The table below lists the density of states near the Fermi level, defect formation energy, maximum shift of a host atom and outward shift of the neighbours of 7 point defects in crystals that contain copper, calculated with PBEsol in GPAW.

```
crystal   crystal structure                                                               defect  DOS within 0.4 eV of the Fermi level (states/eV per atom)  defect formation energy (eV)  max. shift of a host atom (Å)  mean outward shift of neighbours (Å)
NbCu2           cubic Laves                                  Nb-on-Cu antisite, cell of 24 atoms                                                        1.1                        -0.707                          0.070                                 0.064
Hf2Cu                I4/mmm  Hf vacancy, −1% biaxial strain in the (001) plane, cell of 26 atoms                                                        0.7                         3.047                          0.079                                 0.002
CuPt                   R-3m                                  Cu-on-Pt antisite, cell of 32 atoms                                                        0.5                        -0.033                          0.030                                -0.026
Al8Cu3Ru               C222                           Cu vacancy (site 3 of 3), cell of 35 atoms                                                        0.4                         1.310                          0.060                                -0.042
NiCu7                 Fm-3m                         Cu vacancy (next to 12 Cu), cell of 31 atoms                                                        0.4                         1.205                          0.031                                -0.031
Al6CuPt              P4/mmm                                  Al-on-Pt antisite, cell of 32 atoms                                                        0.3                         1.946                          0.089                                 0.014
MgCuBi         half-Heusler                                         Bi vacancy, cell of 23 atoms                                                        0.3                         2.461                          0.166                                 0.088
```

Of all entries, the Bi vacancy in MgCuBi has the largest maximum shift of a host atom (0.166 Å), while the Cu-on-Pt antisite in CuPt has the smallest (0.030 Å). As a rule, the outward shift of the neighbours tends to be larger where the maximum shift of a host atom is larger. Compare the Cu vacancy in Al8Cu3Ru and the Cu-on-Pt antisite in CuPt: the Cu vacancy in Al8Cu3Ru has a larger maximum shift of a host atom, 0.060 Å against 0.030 Å, and still its outward shift of the neighbours of -0.042 Å is smaller than the -0.026 Å of the Cu-on-Pt antisite in CuPt.

All defects here are neutral. Their energies refer to atoms exchanged with the pure elements.